For 13 crystals of space group C2, the band gap and mean nearest-neighbour distance were calculated with r2SCAN using VASP, and the results are collected below.

| crystal | band gap (eV) | mean nearest-neighbour distance (Å) |
|---|---|---|
| GeC3O8 | 5.04 | 1.4046 |
| Ge4PbO9 | 4.34 | 1.8110 |
| Ti2GeO6 | 4.28 | 1.7720 |
| KInP2S7 | 2.54 | 2.2022 |
| Mg3Zn3Al4N8 | 2.42 | 1.9397 |
| Cd4Sb6ICl | 1.10 | 2.7817 |
| Zn2Ge2As3P | 0.89 | 2.3859 |
| BaCa3Pd2O6 | 0.78 | 2.1323 |
| YSc6GaN8 | 0.73 | 2.2199 |
| Si8GeSn3 | 0.49 | 2.4429 |
| Cd2Sn2Bi3Sb | 0.00 | 2.8559 |
| Hf3Si3P8 | 0.00 | 2.3361 |
| Zr2Si3Ge | 0.00 | 2.6729 |

Crystals with a larger band gap mostly have a smaller mean nearest-neighbour distance. Cd4Sb6ICl and Hf3Si3P8 go against this: Cd4Sb6ICl has a band gap of 1.10 eV and Hf3Si3P8 one of 0.00 eV, but the mean nearest-neighbour distance is 2.7817 Å for Cd4Sb6ICl and 2.3361 Å for Hf3Si3P8, so that of Cd4Sb6ICl is larger. Looking at the mean nearest-neighbour distance, GeC3O8 is at the low end of the table with 1.4046 Å and Cd2Sn2Bi3Sb at the high end with 2.8559 Å.